Here we look at 10 point defects in crystals that contain tungsten. For each one, the density of states near the Fermi level and distance to the site's neighbours were computed with PBEsol, using VASP, and the results are collected in the table.

| crystal | crystal structure | defect | DOS within 0.4 eV of the Fermi level (states/eV per atom) | mean distance to neighbours (Å) |
|---|---|---|---|---|
| WSi2 | I4/mmm | 25% Ga, −0.5% biaxial strain in the (001) plane | 0.283 | 2.6402 |
| HfWO5 | Pm | 5% N | 0.187 | 2.0826 |
| Ta3W3N4 | P4mm | 25% O | 0.323 | 2.2175 |
| Al5W3 | Pmmm | 20% Cd | 0.613 | 2.8803 |
| W3Mo5N8 | P-6m2 | 12.5% S | 0.479 | 2.4611 |
| Ta3WMo3 | R3m | Sc-doped, −2.25% biaxial strain in the (0001) plane, cell of 28 atoms | 0.559 | 2.9426 |
| W2C | P-31m | 16.7% Ti | 0.434 | 2.1004 |
| Ir3W | P6_3/mmc | 25% Ta | 0.509 | 2.7417 |
| Ta2WMo | C2/m | 12.5% Bi | 0.716 | 2.8749 |
| WMo | Pmmm | 12.5% Zr | 0.507 | 2.7613 |

As a rough rule, crystals with a larger distance to the site's neighbours also tend to have a higher density of states near the Fermi level. The trend breaks for WSi2 with 25% Ga and W2C with 16.7% Ti: WSi2 with 25% Ga has a larger distance to the site's neighbours (2.6402 Å, against 2.1004 Å for W2C with 16.7% Ti), but the density of states near the Fermi level of WSi2 with 25% Ga is lower, at 0.283 states/eV per atom against 0.434 states/eV per atom. Group the crystals by whether they contain molybdenum. The 4 that do have a mean density of states near the Fermi level of 0.565 states/eV per atom, the others one of 0.392 states/eV per atom.